The table below lists the electron affinity, mean nearest-neighbour distance, energy above the bulk and ionisation energy of 11 sheets that contain sulfur, all calculated with rev-vdW-DF2 in Quantum ESPRESSO.

```
crystal            form  electron affinity (eV)  mean nearest-neighbour distance (Å)  energy above the bulk (J/m²)  ionisation energy (eV)
GePbS3         2 layers                    4.23                                2.334                          0.41                   6.068
PdS2           4 layers                    4.85                                2.190                          0.44                   5.106
WS3            3 layers                    4.97                                2.223                          0.32                   5.948
PtSnSe2S2      3 layers                    5.01                                2.480                          0.31                   5.886
Ge2Sb2S5       2 layers                    5.11                                2.689                          0.30                   5.579
Sn2SeS3    single layer                    5.47                                2.610                          0.27                   6.416
Al2Ge2S5   single layer                    5.51                                2.518                          0.31                   5.640
Bi2S3          3 layers                    5.57                                2.791                          0.30                   6.234
ZrS2           4 layers                    5.59                                2.567                          0.34                   6.521
HfS2           4 layers                    6.17                                2.569                          0.30                   6.551
TiS2           2 layers                    6.29                                2.441                          0.38                   6.686
```

There is a rough trend that the mean nearest-neighbour distance is smaller where the energy above the bulk is higher. Bi2S3 and Sn2SeS3 go the other way. Although the energy above the bulk of Bi2S3 (0.30 J/m²) is higher than that of Sn2SeS3 (0.27 J/m²), the mean nearest-neighbour distance of Bi2S3 (2.791 Å) is larger than that of Sn2SeS3 (2.610 Å). Bi2S3 comes out with the largest mean nearest-neighbour distance, at 2.791 Å, while PdS2 has the smallest mean nearest-neighbour distance, at 2.190 Å.